Each of the 10 crystals that contain molybdenum in the table has its volume per atom and formation energy listed, as calculated with PBEsol in VASP 6.6.1.

| crystal | volume per atom (Å³) | formation energy (eV/atom) |
|---|---|---|
| Ba2NiMoS6 (Fm-3m) | 20.6 | -1.00 |
| WMoS4 (Cmmm) | 18.0 | -0.52 |
| FeMo7 (Im-3m) | 14.8 | 0.06 |
| Pd3W2MoSi3 (I4mm) | 14.3 | -0.10 |
| WMo3Si8 (C2/m) | 13.3 | -0.57 |
| HfMoN (Pm) | 13.3 | -0.98 |
| Zr3HfMo2N6 (P-3m1) | 11.3 | -1.20 |
| HfRu2MoO8 (P2/m) | 11.1 | -1.89 |
| CrMo2N3 (Cmc2_1) | 9.2 | -0.63 |
| Cr2RuMoN4 (Pmm2) | 8.9 | -0.33 |

The largest volume per atom in the table belongs to Ba2NiMoS6, at 20.6 Å³. At the other end is Cr2RuMoN4, with 8.9 Å³. For these crystals, the volume per atom and the formation energy show no evident connection. The 4 crystals that contain nitrogen have a mean volume per atom of 10.7 Å³. The others average 15.4 Å³.